Band gaps of crystals of space group Pmm2 that contain phosphorus

Table of band gaps, calculated with LAK in VASP, covering 10 crystals of space group Pmm2 that contain phosphorus. Before these runs the structures were relaxed with a different method, PBE. The mean atomic mass needs no calculation beyond the formula.

| crystal | mean atomic mass (u) | band gap (eV) |
|---|---|---|
| MgCuPCl | 38.57 | 0.000 |
| Al3Ga3AsP5 | 43.33 | 2.108 |
| Ga2In2As3P | 78.10 | 0.700 |
| AlInSbP | 73.63 | 0.763 |
| Be3BiP | 53.40 | 0.000 |
| In4As3P | 89.38 | 0.526 |
| AlInAsP | 61.92 | 1.822 |
| TaNbP2 | 83.95 | 0.000 |
| VMo3P4 | 57.84 | 0.000 |
| Al2In2Sb2AsP | 79.13 | 0.730 |

Mean band gap: 1.356 eV for the 4 crystals that contain aluminium, 0.204 eV for the rest. Between the band gap and the mean atomic mass there is no clear connection in this set.